# Mean nearest-neighbour distance, minimum optical phonon frequency and maximum zone-centre phonon frequency without LO shift across crystals that contain antimony

Calculations with PBE in the unnamed code gave the mean nearest-neighbour distance, minimum optical phonon frequency and maximum zone-centre phonon frequency without LO shift listed here. The table holds 10 crystals that contain antimony.

```
crystal     structure  mean nearest-neighbour distance (Å)  min. optical phonon at Γ (cm⁻¹)  max. phonon at Γ, no LO shift (cm⁻¹)
Li2PbSb2O7     I4/mmm                                 2.06                            47.82                                689.49
AlGa2SbAs2         Pm                                 2.51                            44.96                                343.93
Al2SbAs          P3m1                                 2.54                            56.25                                344.16
In4SbAsP2          Pm                                 2.63                            34.54                                287.58
Au2PbSb2         Cmcm                                 2.66                           -33.46                                207.95
ZnSnSb2         P-4m2                                 2.72                            42.16                                186.52
TaNb3Sb4         Pmm2                                 2.81                            50.29                                229.39
LaZnSbSe       P4/nmm                                 2.87                            38.89                                174.37
In6BiSb5        P-4m2                                 2.88                            24.77                                169.80
Tl5BiSb4        I-4m2                                 2.95                            13.47                                129.32
```

The highest minimum optical phonon frequency in the table belongs to Al2SbAs. The lowest belongs to Au2PbSb2. There is a tendency here. A higher maximum zone-centre phonon frequency without LO shift mostly means a higher minimum optical phonon frequency. The tendency does not hold for AlGa2SbAs2 and TaNb3Sb4. The maximum zone-centre phonon frequency without LO shift is 343.93 cm⁻¹ for AlGa2SbAs2 and 229.39 cm⁻¹ for TaNb3Sb4. The minimum optical phonon frequency is 44.96 cm⁻¹ for AlGa2SbAs2 and 50.29 cm⁻¹ for TaNb3Sb4, so lower for AlGa2SbAs2.

Look for negative values in the phonon table. Each one is an imaginary frequency. Where one appears, the structure is not stable in this form.